Listed here are 8 sheets that contain chlorine together with their ionisation energy and minimum direct gap. All values were obtained from LDA calculations carried out in GPAW. The geometries come from an earlier relaxation with r2SCAN+D3(BJ).

```
crystal,form,ionisation energy (eV),minimum direct gap (eV)
Cd3Br4Cl2,single layer,7.545,3.5
AlCl3,2 layers,7.655,5.4
BeCl2,3 layers,7.761,6.4
MgCl2,2 layers,7.872,4.2
AlClO,2 layers,7.993,6.0
ScAlCl6,single layer,8.175,3.7
CdCl2,"turned 180°, Cl over Cd",8.219,3.6
YCl3,single layer,8.429,4.8
```

Within this set, the minimum direct gap does not follow the ionisation energy in any recognizable way. Among these crystals, YCl3 shows the highest ionisation energy (8.429 eV), while Cd3Br4Cl2 shows the lowest (7.545 eV).